For 10 films with (100) faces, the ionisation energy and minimum direct gap were calculated with r2SCAN+D3(BJ) in VASP 6.6.1. The results are given in the following table. The crystal structures used here had previously been relaxed with r2SCAN.

| crystal | crystal structure | film | ionisation energy (eV) | minimum direct gap (eV) |
|---|---|---|---|---|
| SiO2(100) | C222_1 | 13.0 Å | 7.15 | 2.6 |
| Zn3TeSeS(100) | Imm2 | 8.1 Å | 5.54 | 2.0 |
| AlInP2(100) | P-4m2 | 18.0 Å | 5.54 | 1.8 |
| Cd3Se2S(100) | I-4m2 | 8.6 Å | 6.04 | 1.8 |
| CdHgS2(100) | Pca2_1 | 3.6 Å | 5.74 | 1.7 |
| In2O3(100) | C2/m | 17.4 Å | 6.53 | 1.3 |
| Al2InSb3(100) | Imm2 | 8.9 Å | 5.01 | 1.2 |
| Al2GaSb2As(100) | Imm2 | 6.4 Å | 5.23 | 0.7 |
| NaAlSi(100) | P4/nmm | 8.2 Å | 3.42 | 0.3 |
| NaZnSb(100) | P4/nmm | 11.0 Å | 3.69 | 0.2 |

At 2.6 eV, the minimum direct gap of SiO2(100) is the largest in this set. That of NaZnSb(100), at 0.2 eV, is the smallest. The data indicate that minimum direct gap and ionisation energy tend to increase together. A larger minimum direct gap is mostly accompanied by a higher ionisation energy.

This does not hold for Zn3TeSeS(100) and In2O3(100). The minimum direct gap is 2.0 eV for Zn3TeSeS(100) and 1.3 eV for In2O3(100), whereas the ionisation energy is 5.54 eV for Zn3TeSeS(100) and 6.53 eV for In2O3(100), so that the ionisation energy of Zn3TeSeS(100) is lower. For the 3 crystals in the table that contain antimony, the mean minimum direct gap amounts to 0.7 eV. The remaining crystals average 1.6 eV.